**Summary of shear modulus, elastic constant C13 and bulk modulus for crystals that contain molybdenum**

The shear modulus, elastic constant C13 and bulk modulus of 10 crystals that contain molybdenum were calculated with UPET at the PET-MAD-S 1.6 level and are collected in the table.

| crystal | structure | shear modulus (GPa) | C13 (GPa) | bulk modulus (GPa) |
|---|---|---|---|---|
| WMoS6 | P4/mmm | 33.6 | 50 | 111 |
| ReMoO6 | P4/mmm | 119.4 | 52 | 229 |
| NbMo5 | P4/mmm | 89.8 | 99 | 168 |
| TiMo2 | I4/mmm | 73.4 | 106 | 162 |
| HfMoC | P3m1 | 69.7 | 129 | 211 |
| VMo2N3 | R32 | 147.8 | 133 | 267 |
| Ti4MoC5 | R-3m | 167.9 | 150 | 250 |
| AlMoC | P31m | 101.7 | 150 | 201 |
| VMoC2 | R-3m | 146.2 | 192 | 264 |
| MoN | NiAs type | 130.1 | 209 | 302 |

MoN has the highest elastic constant C13 in the table (209 GPa), and WMoS6 the lowest elastic constant C13 (50 GPa). Crystals with a higher elastic constant C13 tend to have a higher bulk modulus as well. The tendency does not hold for TiMo2 against ReMoO6: the elastic constant C13 is higher for TiMo2 (106 GPa against 52 GPa), whereas its bulk modulus is lower (162 GPa against 229 GPa). The 4 crystals that contain carbon have a mean elastic constant C13 of 155 GPa, against 108 GPa for the rest.